Each of the 9 hydrogen interstitials in crystals that contain oxygen in the table was calculated with r2SCAN in the unnamed code, and the columns give the resulting maximum shift of a host atom and defect formation energy.

```
crystal,crystal structure,defect,max. shift of a host atom (Å),defect formation energy (eV)
GaBO3,R-3c,"H interstitial, cell of 41 atoms",0.15,3.75
Si3Sn9O16,C222,"H interstitial, cell of 29 atoms",0.06,1.43
InBO3,R-3c,"H interstitial, cell of 41 atoms",0.25,2.48
MoO3,P2_1/c,"H interstitial, cell of 33 atoms",0.30,-0.60
SiO2,rutile,"H interstitial, cell of 49 atoms",0.17,6.44
GaInO3,R32,"H interstitial, cell of 41 atoms",0.21,1.64
IrO2,I4_1/amd,"H interstitial, cell of 31 atoms",0.31,-0.25
K2RuMoO6,P4/mmm,"H interstitial, cell of 31 atoms",0.14,-0.19
Hf6O,P-31c,"H interstitial, cell of 43 atoms",0.03,-0.28
```

Of all entries, the H interstitial in IrO2 has the largest maximum shift of a host atom, 0.31 Å, and the H interstitial in Hf6O the smallest, 0.03 Å. In this table, defect formation energy and maximum shift of a host atom show no clear relation.

Neutral defects are assumed throughout, and atoms are exchanged with the pure elements in computing their energies.